Mean nearest-neighbour distance, band gap and density of selected crystals of space group Pnma that contain sulfur

Calculation setup: PBEsol, code VASP. The table gives mean nearest-neighbour distance, band gap and density for 10 crystals of space group Pnma that contain sulfur.

| crystal | mean nearest-neighbour distance (Å) | band gap (eV) | density (g/cm³) |
|---|---|---|---|
| Li2S | 2.411 | 3.75 | 1.81 |
| Sc2PbS4 | 2.612 | 1.55 | 4.81 |
| Bi2S3 | 2.678 | 1.22 | 7.04 |
| BaHfS3 | 2.625 | 1.10 | 5.75 |
| AgAuS | 2.398 | 0.89 | 9.35 |
| CuAgS | 2.307 | 0.36 | 6.63 |
| VS | 2.305 | 0.00 | 5.30 |
| ZnAsS | 2.333 | 0.00 | 4.36 |
| ZnBiS | 2.475 | 0.00 | 6.43 |
| MnS2 | 2.245 | 0.00 | 4.23 |

Crystals with a larger mean nearest-neighbour distance tend to have a larger band gap as well, though not without exceptions. BaHfS3 goes against this: its mean nearest-neighbour distance is larger than that of Li2S (2.625 Å against 2.411 Å), yet its band gap is smaller (1.10 eV against 3.75 eV).

ZnBiS and CuAgS are another exception: ZnBiS has the larger mean nearest-neighbour distance (2.475 Å against 2.307 Å), yet its band gap is smaller (0.00 eV against 0.36 eV). With mean nearest-neighbour distance at 2.411 Å and 2.398 Å, Li2S and AgAuS are almost equal there, yet their band gap differs: 3.75 eV against 0.89 eV.